Computed values for films that contain zinc: minimum direct gap and ionisation energy

Calculations with PBE+D3(BJ), performed in CP2K, provide the minimum direct gap and ionisation energy of 10 films that contain zinc, which are shown in the table. All structures had first been relaxed using PBE, and these calculations start from the relaxed geometries.

| crystal | crystal structure | film | minimum direct gap (eV) | ionisation energy (eV) |
|---|---|---|---|---|
| ZnSnO3(0001) | R-3 | 4.8 Å | 2.44 | 6.89 |
| MgZn5O6(10-10) | P31m | 14.8 Å | 1.35 | 6.30 |
| ZnHgS2(11-20) | R3m | 4.0 Å | 1.88 | 5.99 |
| ZnCdTeSe(11-20) | P3m1 | 4.4 Å | 2.36 | 5.77 |
| ZnCdO2(11-20) | R3m | 5.1 Å | 1.11 | 5.75 |
| ZnGeN2(100) | Pna2_1 | 5.5 Å | 1.56 | 5.66 |
| Zn5TeSe2S2(100) | I-4m2 | 8.1 Å | 1.49 | 5.28 |
| ZnSnN2(100) | Pca2_1 | 5.9 Å | 0.69 | 5.14 |
| Mg2ZnO3(001) | Immm | 4.5 Å | 0.41 | 3.91 |
| Ba3Zn2As4(010) | C2/m | 4.5 Å | 0.44 | 2.67 |

The highest ionisation energy in the table belongs to ZnSnO3(0001) (6.89 eV), while Ba3Zn2As4(010) has the lowest (2.67 eV). In general, the ionisation energy is higher where the minimum direct gap is larger, with some exceptions.

A case that does not fit is that of ZnCdTeSe(11-20) and MgZn5O6(10-10). The minimum direct gap is 2.36 eV for ZnCdTeSe(11-20) and 1.35 eV for MgZn5O6(10-10), and the ionisation energy is 5.77 eV and 6.30 eV, so the crystal with the larger minimum direct gap here has the lower ionisation energy. Likewise, Zn5TeSe2S2(100) has a larger minimum direct gap than ZnCdO2(11-20) (1.49 eV and 1.11 eV, respectively), and yet its ionisation energy is lower, with 5.28 eV compared with 5.75 eV.